## Minimum direct gaps of crystals that contain yttrium

G0W0@PBE calculations in VASP 6.6.1 supplied the minimum direct gaps of the 12 crystals that contain yttrium in the following table. No relaxation was performed at this stage. The structures had already been relaxed with r2SCAN. The mean atomic mass is fixed by the composition and is not an outcome of the calculations.

| crystal | structure | minimum direct gap (eV) | mean atomic mass (u) |
|---|---|---|---|
| Y2ScInN4 | P2/m | 1.488 | 49.2 |
| CsRbNaYCl6 | F-43m | 7.689 | 54.3 |
| YOF | P4/nmm | 7.070 | 41.3 |
| LaYSc2O6 | Cm | 4.990 | 41.4 |
| LaYAl2O6 | Imm2 | 5.995 | 37.8 |
| CsNaYTlCl6 | F-43m | 6.618 | 66.2 |
| YAl2GaN4 | Pm | 3.825 | 33.6 |
| YAlO3 | cubic perovskite | 5.281 | 32.8 |
| RbYBr2Cl2 | R3m | 6.509 | 67.5 |
| YSc2InN4 | I-4m2 | 1.573 | 43.7 |
| YSc2InN4 | P2/m | 1.553 | 43.7 |
| YNbO4 | P2_1 | 4.371 | 41.0 |

Ordering the crystals by minimum direct gap does not bring the mean atomic mass into any recognisable order. The largest minimum direct gap belongs to CsRbNaYCl6 (7.689 eV) and the smallest to Y2ScInN4 (1.488 eV). Dividing the table by whether the crystals contain indium gives a mean minimum direct gap of 1.538 eV for the 3 that do and 5.816 eV for those that do not. It should be borne in mind that these calculations say nothing about whether every crystal listed can be synthesised. Some are known only on paper.